**Poisson's ratio, mean nearest-neighbour distance and transverse speed of sound for a set of crystals of four elements**

Calculations with r2SCAN, performed in the unnamed plane-wave code, provide the Poisson's ratio, mean nearest-neighbour distance and transverse speed of sound of the 6 crystals of four elements gathered in the following table.

| crystal | Poisson's ratio | mean nearest-neighbour distance (Å) | transverse speed of sound (km/s) |
|---|---|---|---|
| TiTaAlW (F-43m) | 0.35 | 2.7628 | 2.355 |
| Mg3TeSeS (P3m1) | 0.34 | 2.5660 | 2.289 |
| MgGaInSe4 (R3m) | 0.31 | 2.5237 | 1.921 |
| HfPdRuSi2 (I-4m2) | 0.30 | 2.4638 | 3.071 |
| Ga6Sb2AsP3 (C2) | 0.23 | 2.4365 | 3.065 |
| Ca2AlRuO6 (Fm-3m) | 0.26 | 2.0337 | 4.864 |

The largest mean nearest-neighbour distance in the table belongs to TiTaAlW (2.7628 Å), and the smallest to Ca2AlRuO6 (2.0337 Å). A higher Poisson's ratio generally goes along with a larger mean nearest-neighbour distance in this set. An example of an exception is provided by Ca2AlRuO6 and Ga6Sb2AsP3. The Poisson's ratio is higher for Ca2AlRuO6 (0.26) than for Ga6Sb2AsP3 (0.23), but the mean nearest-neighbour distance is smaller for Ca2AlRuO6, at 2.0337 Å against 2.4365 Å.